Mean nearest-neighbour distance and surface energy across a set of films with (001) faces

Using LAMMPS at the EAM level, we computed the mean nearest-neighbour distance and surface energy of 10 films with (001) faces. The table collects these results.

| crystal | crystal structure | film | mean nearest-neighbour distance (Å) | surface energy (J/m²) |
|---|---|---|---|---|
| TiCu2(001) | Cmcm | 10.9 Å | 2.571 | 1.6 |
| Al3Ag(001) | C2/m | 4.8 Å | 2.679 | 1.1 |
| W2Mo(001) | I4/mmm | 9.5 Å | 2.721 | 3.2 |
| Ni3CuPt2(001) | P2/m | 18.7 Å | 2.519 | 2.6 |
| Fe4Ni(001) | I4/mmm | 21.3 Å | 2.450 | 1.7 |
| AlCu(001) | Pmmn | 15.5 Å | 2.512 | 1.2 |
| FeCo2Pd2(001) | C2/m | 10.4 Å | 2.511 | 1.9 |
| Fe2Co(001) | Fmmm | 11.9 Å | 2.460 | 1.5 |
| Ni2Cu3(001) | C2/m | 12.0 Å | 2.489 | 2.1 |
| Ag3Au(001) | Pmmn | 10.0 Å | 2.814 | 1.0 |

Knowing the surface energy of a crystal here tells us little about its mean nearest-neighbour distance. The mean nearest-neighbour distance ranges from 2.450 Å for Fe4Ni(001) to 2.814 Å for Ag3Au(001).